In this section we turn to 6 sheets that contain sulfur, whose ionisation energy, layer spacing, energy above the bulk and electron affinity were calculated with vdW-DF-cx using SIESTA 5.4.2 and are set out in the table below.

| crystal | ionisation energy (eV) | layer spacing (Å) | energy above the bulk (J/m²) | electron affinity (eV) |
|---|---|---|---|---|
| Sc2Ge2S5 | 5.932 | 15.16 | 0.357 | 4.922 |
| HfS2 | 6.367 | 5.79 | 0.365 | 5.312 |
| HfSnS4 | 6.447 | 5.80 | 0.385 | 6.330 |
| PtSnS4 | 6.135 | 5.33 | 0.386 | 4.967 |
| WMoS4 | 5.343 | 6.11 | 0.458 | 4.092 |
| Ge2SeS | 4.738 | 5.24 | 0.554 | 3.664 |

Indeed, if the crystals are sorted by electron affinity, they stand in exactly the same order as when sorted by ionisation energy, without a single exception. Of the crystals listed, HfSnS4 has the largest electron affinity, 6.330 eV, and Ge2SeS the smallest, at 3.664 eV.